The 13 crystals of space group C2/m in the table are listed with their formation energy and minimum direct gap. These were obtained from calculations with PBEsol in VASP 6.6.1. Mean atomic masses are obtained from the formulas, independently of any calculation. Whether every crystal listed here can be made is not determined by these calculations, and some are known only as calculated structures.

| crystal | formation energy (eV/atom) | minimum direct gap (eV) | mean atomic mass (u) |
|---|---|---|---|
| Li2Nb4O11 | -2.6319 | 2.7 | 33 |
| LaGaO3 | -2.7198 | 2.9 | 51 |
| Hf2Zn2GeO8 | -2.4084 | 2.7 | 53 |
| Na2HfZnO4 | -2.3565 | 3.2 | 44 |
| SnPb4Te5 | -0.3565 | 0.4 | 159 |
| Sc6GaN7 | -1.7914 | 0.8 | 31 |
| Y2SiGeO7 | -3.0217 | 4.4 | 36 |
| CdPb3Se4 | -0.5132 | 0.7 | 131 |
| K4AlAgSn2 | -0.1468 | 0.5 | 66 |
| BaSr3F8 | -3.9460 | 6.8 | 46 |
| Li5TaO5 | -2.4125 | 3.8 | 27 |
| Al2InN3 | -0.7007 | 2.6 | 35 |
| Rb2LuYMg8Sb8 | -0.5386 | 0.4 | 80 |

Crystals with a higher formation energy mostly have a smaller minimum direct gap. Compare Na2HfZnO4 with Li2Nb4O11: the formation energy is -2.3565 eV/atom and -2.6319 eV/atom, so Na2HfZnO4 has the higher formation energy. The minimum direct gap of Na2HfZnO4 (3.2 eV) is nevertheless larger than that of Li2Nb4O11 (2.7 eV).